None of the numbers in this table were measured. They are the volume per atom and density of states near the Fermi level of 17 crystals that contain tin, computed with r2SCAN in GPAW 26.7.0.

| crystal | volume per atom (Å³) | DOS within 0.2 eV of the Fermi level (states/eV per atom) |
|---|---|---|
| Sc2CuSn (F-43m) | 19.91 | 1.71 |
| ScSn2 (cubic Laves) | 25.62 | 1.16 |
| Ti3Sn (Cmcm) | 17.79 | 0.86 |
| InSn3 (Fm-3m) | 27.05 | 0.58 |
| SiSn (NiAs type) | 22.46 | 0.47 |
| CaIn2Sn (P4/mmm) | 26.00 | 0.46 |
| SrSnS3 (cubic perovskite) | 25.06 | 0.40 |
| InCuAu2Sn4 (P2/m) | 23.32 | 0.39 |
| AuPdSn8 (C222) | 24.72 | 0.37 |
| PtSn (NiAs type) | 20.33 | 0.35 |
| CuAuPdSn (Pmm2) | 16.47 | 0.35 |
| Zn3Sn (Cu3Au type) | 17.64 | 0.34 |
| Zn3SnTe4 (P4/mmm) | 25.59 | 0.26 |
| Cu3Ag3Sn2 (P-6m2) | 16.63 | 0.25 |
| Ge2Sn5C3 (P3m1) | 20.58 | 0.16 |
| BeSnS2 (P-4m2) | 21.59 | 0.16 |
| Si2GeSn5 (Cm) | 29.40 | 0.01 |

The highest density of states near the Fermi level belongs to Sc2CuSn (1.71 states/eV per atom), while Si2GeSn5 has the lowest (0.01 states/eV per atom). The volume per atom does not appear to follow the density of states near the Fermi level in any clear way for this set of crystals.